Table of ionisation energy, band gap, surface energy and electron affinity for films that contain oxygen

Calculations with PBE in Quantum ESPRESSO 7.5 give the ionisation energy, band gap, surface energy and electron affinity listed below for 10 films that contain oxygen.

| crystal | crystal structure | film | ionisation energy (eV) | band gap (eV) | surface energy (J/m²) | electron affinity (eV) |
|---|---|---|---|---|---|---|
| GeO2(110) | rutile | 6.3 Å | 8.0 | 1.75 | 0.60 | 6.281 |
| SiO2(100) | C222_1 | 13.1 Å | 6.5 | 1.64 | 1.74 | 4.860 |
| ZnO(110) | zinc blende | 4.9 Å | 5.9 | 1.52 | 0.91 | 4.365 |
| AlAuO2(11-20) | P6_3/mmc | 5.9 Å | 5.3 | 1.13 | 1.00 | 4.125 |
| LiTaO3(11-20) | R-3 | 7.9 Å | 7.0 | 4.12 | 0.90 | 2.843 |
| KLaPdO3(100) | C2/m | 13.0 Å | 2.9 | 0.33 | 0.51 | 2.550 |
| Y2SeO2(11-20) | P-3m1 | 7.7 Å | 4.4 | 2.13 | 0.97 | 2.265 |
| CsClO4(001) | F-43m | 4.0 Å | 6.8 | 5.25 | 0.06 | 1.516 |
| Rb2O(10-11) | R-3m | 14.6 Å | 1.8 | 0.29 | 0.16 | 1.475 |
| RbClO3(11-20) | R3m | 6.1 Å | 6.5 | 5.31 | 0.11 | 1.178 |

The table shows a tendency for the surface energy to be higher in crystals whose electron affinity is larger. An exception is found in GeO2(110) and AlAuO2(11-20): although the electron affinity of GeO2(110) is larger (6.281 eV against 4.125 eV), its surface energy is lower than that of AlAuO2(11-20) (0.60 J/m² against 1.00 J/m²).